The formation energy and volume per atom of 8 crystals that contain cobalt were calculated with PBEsol, using VASP 6.6.1, and are collected in the table.

| crystal | structure | formation energy (eV/atom) | volume per atom (Å³) |
|---|---|---|---|
| CoPdPt6Si8 | Pm | -0.72 | 14.377 |
| CoPdRuSi6 | P3m1 | -0.41 | 14.290 |
| CoNi2PtGe4 | Pm | -0.41 | 13.762 |
| CoNiSi4 | P4/nmm | -0.55 | 12.663 |
| ScTiCo4 | F-43m | -0.35 | 12.203 |
| CoRh | P4/nmm | 0.07 | 12.040 |
| Ti2NbCo8Cu | Pmm2 | -0.21 | 11.571 |
| ZnCo2C | Heusler | 0.86 | 9.405 |

Crystals with a larger volume per atom tend to have a lower formation energy. Comparing CoPdRuSi6 with CoNiSi4 gives a counterexample. The volume per atom of CoPdRuSi6 (14.290 Å³) exceeds that of CoNiSi4 (12.663 Å³), while the formation energy of CoPdRuSi6 (-0.41 eV/atom) is higher than that of CoNiSi4 (-0.55 eV/atom). A mean formation energy of -0.56 eV/atom is found for the 3 crystals that contain silicon, against -0.01 eV/atom for the rest.

Whether each of these crystals can actually be made is not shown by such calculations. Some are known only on paper.